Using VASP 6.6.1 and r2SCAN, the density of states near the Fermi level, volume per atom and density were calculated for 16 crystals of two elements. The results are tabulated below.

| crystal | DOS within 0.2 eV of the Fermi level (states/eV per atom) | volume per atom (Å³) | density (g/cm³) |
|---|---|---|---|
| CoNi (P4/mmm) | 0.693 | 10.62 | 9.20 |
| PtGe2 (I4/mmm) | 0.482 | 17.13 | 11.00 |
| YHg (rock salt) | 1.133 | 28.62 | 8.40 |
| NbO (Pm-3m) | 0.333 | 12.50 | 7.23 |
| Mg2Cu (antifluorite) | 0.448 | 20.15 | 3.08 |
| GaMo3 (Cmmm) | 0.529 | 15.51 | 9.57 |
| NiHg4 (Im-3m) | 0.228 | 22.68 | 12.61 |
| IrSn4 (Ccce) | 0.368 | 23.24 | 9.53 |
| V2Sn (I4/mmm) | 0.639 | 15.71 | 7.77 |
| VAg3 (Cu3Au type) | 0.507 | 17.32 | 8.98 |
| GeSn (zinc blende) | 0.015 | 28.79 | 5.52 |
| Mg2Bi (P6/mmm) | 0.468 | 25.80 | 5.53 |
| Al5Ni4 (I4/mmm) | 0.371 | 12.43 | 5.49 |
| Mn6O (P-31m) | 1.024 | 9.93 | 8.26 |
| AlAg (CsCl type) | 0.415 | 16.28 | 6.88 |
| PbS (P4_2/mmc) | 0.550 | 32.52 | 6.11 |

Of all entries, YHg shows the highest density of states near the Fermi level (1.133 states/eV per atom). At the other end stands GeSn, with 0.015 states/eV per atom. Comparing the density of states near the Fermi level with the volume per atom across the table reveals no consistent pattern. For IrSn4 the density of states near the Fermi level is 0.368 states/eV per atom and the volume per atom 23.24 Å³. For Al5Ni4 the values are 0.371 states/eV per atom and 12.43 Å³, so only the volume per atom differs appreciably.